Phosphorus-doped crystals compared by distance to the site's neighbours, change in volume per atom and maximum atomic spin moment

The table lists the distance to the site's neighbours, change in volume per atom and maximum atomic spin moment of 17 phosphorus-doped crystals, calculated with r2SCAN+rVV10 in the unnamed plane-wave code.

| crystal | crystal structure | defect | mean distance to neighbours (Å) | change in volume (%) | max. spin moment of an atom (μB) |
|---|---|---|---|---|---|
| LiNbO3 | R-3 | P-doped, cell of 40 atoms | 2.56 | 6.75 | 0.434 |
| V2O5 | Pmmn | P-doped, cell of 28 atoms | 1.51 | 5.91 | 1.219 |
| YVO4 | I4_1/a | P-doped, cell of 24 atoms | 2.16 | 5.64 | 0.367 |
| Ca2SnO4 | Pbam | P-doped, cell of 28 atoms | 2.59 | 5.43 | 0.520 |
| Ba2ZrO4 | I4/mmm | P-doped, cell of 35 atoms | 2.49 | 4.92 | 0.454 |
| BaSr2MgGe2O8 | P-3m1 | P-doped, cell of 28 atoms | 2.16 | 4.47 | 0.305 |
| C | R-3m | P-doped, cell of 64 atoms | 1.71 | 4.25 | 0.068 |
| KSrCO3F | P-6m2 | P-doped, cell of 42 atoms | 1.76 | 4.25 | 0.178 |
| BaGeB2O6 | R-3 | P-doped, cell of 40 atoms | 1.88 | 3.74 | 0.306 |
| Ba2In2O5 | Ima2 | P-doped, cell of 36 atoms | 2.45 | 3.73 | 0.468 |
| Sr3Ti2O7 | I4/mmm | P-doped, cell of 48 atoms | 2.33 | 3.30 | 0.443 |
| Y2O3 | P-3m1 | P-doped, cell of 45 atoms | 2.72 | 3.07 | 0.556 |
| ZrO2 | I4_1/amd | P-doped, cell of 30 atoms | 2.52 | 2.71 | 0.399 |
| GeNi2O4 | spinel | P-doped, cell of 56 atoms | 2.13 | 2.18 | 1.680 |
| ZnTe | wurtzite | P-doped, cell of 36 atoms | 2.81 | 1.08 | 0.464 |
| BiFeO3 | R3c | P-doped, cell of 40 atoms | 2.23 | 0.98 | 3.895 |
| Ni2SiO4 | spinel | P-doped, cell of 56 atoms | 1.56 | 0.24 | 1.675 |

The extremes of distance to the site's neighbours are P-doped ZnTe with 2.81 Å and P-doped V2O5 with 1.51 Å. In this table the distance to the site's neighbours and the maximum atomic spin moment show no clear relation.